Here are 14 films with (10-10) faces together with their density of states near the Fermi level and work function. These values are calculated, not measured: the method is r2SCAN, and the program is the unnamed code. Keep in mind that the geometries come from an earlier relaxation with PBEsol.

| crystal | crystal structure | film | DOS within 0.2 eV of the Fermi level (states/eV per atom) | work function (eV) |
|---|---|---|---|---|
| Li6ZnAg(10-10) | R-3m | 3.9 Å | 0.426 | 2.601 |
| ScCuSi(10-10) | P-62m | 21.9 Å | 0.224 | 3.118 |
| Hf2CN(10-10) | P-3m1 | 5.5 Å | 0.689 | 3.554 |
| TaNbC2(10-10) | R-3m | 3.6 Å | 0.452 | 3.606 |
| ZrN(10-10) | NiAs type | 5.5 Å | 0.350 | 3.650 |
| Ti3Nb3Bi2(10-10) | R32 | 6.5 Å | 0.814 | 3.667 |
| TiSe(10-10) | NiAs type | 11.6 Å | 0.847 | 3.871 |
| HfRe2(10-10) | P6_3/mmc | 9.0 Å | 0.841 | 4.006 |
| TiNbAl2Ru4(10-10) | R-3m | 6.2 Å | 0.587 | 4.196 |
| Mn5Pd3Pt2Ge5(10-10) | – | 10 Å, Pt at the surface | 0.325 | 4.694 |
| PtTe(10-10) | NiAs type | 18.3 Å | 0.503 | 4.766 |
| MoN(10-10) | P6_3/mmc | 12.3 Å | 0.495 | 4.803 |
| Os(10-10) | hcp | 9.4 Å | 0.924 | 5.054 |
| PtTeSe(10-10) | P-3m1 | 6.8 Å | 0.131 | 5.064 |

Of all the crystals listed, Os(10-10) has the highest density of states near the Fermi level, 0.924 states/eV per atom, while PtTeSe(10-10) has the lowest, 0.131 states/eV per atom. The work function and the density of states near the Fermi level do not seem to follow each other here in any clear way. Look at Os(10-10) next to PtTeSe(10-10): a work function of 5.054 eV against 5.064 eV is hardly a difference, but a density of states near the Fermi level of 0.924 states/eV per atom against 0.131 states/eV per atom clearly is.